# Point defects in crystals that contain nitrogen: calculated defect formation energy and gap between filled and empty levels

The table below lists the defect formation energy and gap between filled and empty levels of 9 point defects in crystals that contain nitrogen. All values were calculated with r2SCAN in VASP.

| crystal | crystal structure | defect | defect formation energy (eV) | gap between filled and empty levels (eV) |
|---|---|---|---|---|
| SiGe3Sn2N8 | R3m | Sn-on-Ge antisite, cell of 28 atoms | 0.8 | 1.876 |
| ZnN6 | C2 | Ag interstitial, cell of 29 atoms | 2.8 | 0.596 |
| Al2In5P5N2 | Imm2 | In-on-Al antisite (next to 4 P), cell of 28 atoms | 0.9 | 0.176 |
| Al3BN4 | Cmc2_1 | B vacancy, cell of 31 atoms | 7.5 | 0.100 |
| GaB2As2N | P3m1 | B-on-Ga antisite, cell of 54 atoms | 1.9 | 0.037 |
| Sn3N4 | Fd-3m | Sn vacancy (4-fold site), cell of 27 atoms | 8.1 | 0.000 |
| Al3B5N8 | Cm | N vacancy (site 7 of 8), cell of 31 atoms | 6.7 | 0.000 |
| AlGa2As2N | Pm | Al vacancy (next to 4 As), cell of 23 atoms | 2.9 | 0.000 |
| GaAlN2 | P-4m2 | N vacancy (next to 2 Al and 2 Ga), cell of 31 atoms | 5.2 | 0.000 |

Crystals with a higher defect formation energy generally had a smaller gap between filled and empty levels. This did not hold for the B vacancy in Al3BN4 and the Al vacancy in AlGa2As2N. The defect formation energy of the B vacancy in Al3BN4, 7.5 eV, exceeded that of the Al vacancy in AlGa2As2N, 2.9 eV, but the gap between filled and empty levels of the B vacancy in Al3BN4 was larger, at 0.100 eV against 0.000 eV. Among these crystals, the Sn-on-Ge antisite in SiGe3Sn2N8 had the lowest defect formation energy (0.8 eV) and the Sn vacancy in Sn3N4 the highest (8.1 eV).

Only neutral defects were considered, and the pure elements served as the reservoir for exchanged atoms.